Listed are 10 crystals that contain oxygen and their density and band gap. The calculations used PBEsol and were carried out in the unnamed code. The mean atomic mass is not a calculated result. It follows from the chemical formula.

```json
[
  {"crystal": "CaVO3 (Pnma)", "mean atomic mass (u)": 28, "density (g/cm³)": 4.42, "band gap (eV)": 0.0},
  {"crystal": "YAl2GaO6 (R32)", "mean atomic mass (u)": 31, "density (g/cm³)": 5.29, "band gap (eV)": 2.7},
  {"crystal": "Ca5CdO6 (Cm)", "mean atomic mass (u)": 34, "density (g/cm³)": 3.56, "band gap (eV)": 2.4},
  {"crystal": "WMo3O12 (P4)", "mean atomic mass (u)": 41, "density (g/cm³)": 5.12, "band gap (eV)": 0.6},
  {"crystal": "Ca2TiPtO6 (I4/m)", "mean atomic mass (u)": 42, "density (g/cm³)": 6.17, "band gap (eV)": 0.9},
  {"crystal": "HfTiNb2O8 (Pmmm)", "mean atomic mass (u)": 45, "density (g/cm³)": 6.45, "band gap (eV)": 0.0},
  {"crystal": "TaAlO4 (P-4m2)", "mean atomic mass (u)": 45, "density (g/cm³)": 7.72, "band gap (eV)": 3.1},
  {"crystal": "Ba2CoCu2S2O2 (I4/mmm)", "mean atomic mass (u)": 62, "density (g/cm³)": 6.30, "band gap (eV)": 0.0},
  {"crystal": "Ta2NbWO8 (Imm2)", "mean atomic mass (u)": 64, "density (g/cm³)": 9.21, "band gap (eV)": 0.0},
  {"crystal": "Sn4C3O (R-3m)", "mean atomic mass (u)": 66, "density (g/cm³)": 7.86, "band gap (eV)": 0.0}
]
```

The density mostly follows the mean atomic mass. A higher mean atomic mass usually comes with a higher density. Compare Ba2CoCu2S2O2 with TaAlO4. With 62 u against 45 u, Ba2CoCu2S2O2 has the higher mean atomic mass. Its density, however, is lower, at 6.30 g/cm³ against 7.72 g/cm³. On average, the atoms of Ba2CoCu2S2O2 weigh more than those of TaAlO4. It is still the less dense of the two, since each of its atoms occupies 16.3 Å³, while those of TaAlO4 occupy 9.7 Å³.